The volume per atom and density of crystals that contain silicon from calculation

For 10 crystals that contain silicon, the volume per atom and density were computed at the RPBE+D4 level with VASP. The values are given in the table. The mean atomic mass in the table was obtained directly from the formula and not from the calculations.

\begin{tabular}{lrrrr}
\hline
crystal & structure & mean atomic mass (u) & volume per atom (Å³) & density (g/cm³) \\
\hline
SrAuSi3 & I4mm & 74 & 18.91 & 6.48 \\
TaSi2 & P6\_222 & 79 & 14.20 & 9.24 \\
TiSi2 & Fddd & 35 & 13.54 & 4.25 \\
WSi2 & I4/mmm & 80 & 13.11 & 10.13 \\
SiO2 & P4\_12\_12 & 20 & 13.01 & 2.56 \\
MoSi2 & I4/mmm & 51 & 12.96 & 6.50 \\
Ni2Si & Pnma & 48 & 10.51 & 7.66 \\
SiC & wurtzite & 20 & 10.15 & 3.28 \\
SiC & P6\_3mc & 20 & 10.14 & 3.28 \\
SiC & zinc blende & 20 & 10.14 & 3.28 \\
\hline
\end{tabular}

The data showed a general tendency for the mean atomic mass to be higher where the volume per atom was larger. The comparison of SrAuSi3 with WSi2 ran counter to this: a volume per atom of 18.91 Å³ against 13.11 Å³ came with a mean atomic mass of 74 u against 80 u, so the mean atomic mass of SrAuSi3 was lower. The trend was likewise not followed by TiSi2 relative to MoSi2. The volume per atom was 13.54 Å³ for TiSi2 and 12.96 Å³ for MoSi2, while the mean atomic mass was 35 u for TiSi2 and 51 u for MoSi2, so a larger volume per atom was paired with a mean atomic mass that was lower. For WSi2 and SiO2, the volume per atom was almost equal (13.11 Å³ against 13.01 Å³), whereas the mean atomic mass differed clearly (80 u against 20 u).